# Crystals that contain europium: bulk modulus, density and shear modulus

Below are 10 crystals that contain europium with their bulk modulus, density and shear modulus. I computed every value in SevenNet 0.13.0 at the SevenNet-0 level.

| crystal | structure | bulk modulus (GPa) | density (g/cm³) | shear modulus (GPa) |
|---|---|---|---|---|
| KEuHfNbO6 | P4_2/mmc | 166.21 | 6.7 | 92.4 |
| EuNb2O6 | P4/mmm | 173.28 | 5.6 | 50.2 |
| EuZrS2F2 | P4mm | 102.14 | 5.9 | 46.5 |
| Eu3GaO | Pm-3m | 59.53 | 7.3 | 26.7 |
| EuZnAlP2 | P2_1/m | 68.52 | 5.0 | 26.1 |
| SrEuSe2 | P4/mmm | 42.62 | 5.4 | 23.5 |
| Ca2Eu2As2O | I4/mmm | 52.08 | 5.4 | 22.7 |
| EuZn2AsP | P3m1 | 59.84 | 6.1 | 21.8 |
| Eu2TeSe | R-3m | 35.48 | 6.6 | 20.5 |
| EuAlGa3 | I4mm | 50.90 | 6.1 | 10.3 |

The shear modulus and the density appear unrelated in this set of crystals. Calculations of this kind do not show whether all of these crystals can be made, and some of them exist only on paper.